Calculated values: effective electron mass, minimum direct gap and effective hole mass of crystals of 5 elements

The following table gives calculated effective electron mass, minimum direct gap and effective hole mass for 6 crystals of 5 elements. The calculations used LDA as implemented in CP2K. The geometries used here come from an earlier relaxation with PBE. The mean atomic mass is not a calculated result but follows directly from the chemical formula.

```
crystal      structure  electron mass (mₑ)  mean atomic mass (u)  minimum direct gap (eV)  hole mass (mₑ)
Sc2AlIn2BN6         Cm                0.24                  36.8                    1.420             1.3
K2SnPbICl5        Pmmm                0.21                  70.8                    0.922             0.1
CaLaTlMoO6       F-43m                0.65                  57.5                    1.975             1.0
LaZnTlMoO6       F-43m                1.06                  60.1                    1.940             1.1
Tl2SnPbICl5       Pmmm                0.20                 103.9                    0.899             0.1
LaTlCdMoO6       F-43m                1.13                  64.8                    2.353             1.2
```

LaTlCdMoO6 shows the largest effective electron mass in the table (1.13 mₑ), while Tl2SnPbICl5 shows the smallest effective electron mass (0.20 mₑ). Where the minimum direct gap is larger, the effective electron mass is usually larger too. CaLaTlMoO6 has a larger minimum direct gap than LaZnTlMoO6 (1.975 eV against 1.940 eV), yet its effective electron mass is smaller, at 0.65 mₑ against 1.06 mₑ.